Crystals that contain copper: elastic constant C12, maximum zone-centre phonon frequency without LO shift, elastic constant C11 and density

For this exercise, 9 crystals that contain copper were calculated with MACE-MPA-0 in MACE, and the table gives their elastic constant C12, maximum zone-centre phonon frequency without LO shift, elastic constant C11 and density.

| crystal | structure | C12 (GPa) | max. phonon at Γ, no LO shift (cm⁻¹) | C11 (GPa) | density (g/cm³) |
|---|---|---|---|---|---|
| CoCuRePb | F-43m | 179 | 175 | 164.20 | 14.2 |
| Co2Cu3AgSn2 | R3m | 126 | 201 | 102.17 | 9.2 |
| CoCu | NiAs type | 170 | 248 | 306.98 | 8.9 |
| ZrNi4Cu | F-43m | 137 | 341 | 272.04 | 8.4 |
| Zn2AlCu5 | I4/mmm | 100 | 276 | 141.51 | 7.7 |
| Mn3Cu3SbP2 | P-6 | 63 | 294 | 112.86 | 7.0 |
| LaTi2CuO6 | P4/mmm | 119 | 776 | 332.41 | 5.5 |
| MgCu2SiSe4 | P-3m1 | 24 | 326 | 49.88 | 4.3 |
| MgCuSeS | P3m1 | 51 | 344 | 74.21 | 3.7 |

In this set, no crystal has a density above that of CoCuRePb (14.2 g/cm³), and none has one below that of MgCuSeS (3.7 g/cm³). Crystals with a higher density mostly have a higher elastic constant C12 as well. Check Co2Cu3AgSn2 and CoCu for yourself. Co2Cu3AgSn2 has the higher density (9.2 g/cm³, against 8.9 g/cm³ for CoCu), yet its elastic constant C12 (126 GPa) is lower than that of CoCu (170 GPa).